**Band gaps for a set of crystals of space group P-43m**

The values below are calculated, not measured. They give the band gaps of 6 crystals of space group P-43m, from G0W0@PBE runs in VASP. We did not relax the structures again. They had been relaxed with PBE before. The calculations do not give the mean atomic mass. We obtain it from the formula.

```
crystal,mean atomic mass (u),band gap (eV)
NbAu3Se4,125,0.87
Al3InSb4,85,1.24
Mg4HfN4,37,3.17
Mg4ZrN4,27,3.30
Mg3ZnO4,25,4.38
Mg4TiN4,22,3.21
```

The table shows a trend. When the mean atomic mass is higher, the band gap is mostly smaller. Mg4TiN4 and Mg4ZrN4 are a counterexample. With 27 u against 22 u, Mg4ZrN4 has the higher mean atomic mass. But its band gap is larger: 3.30 eV, against 3.21 eV for Mg4TiN4. The band gap is largest for Mg3ZnO4 (4.38 eV) and smallest for NbAu3Se4 (0.87 eV).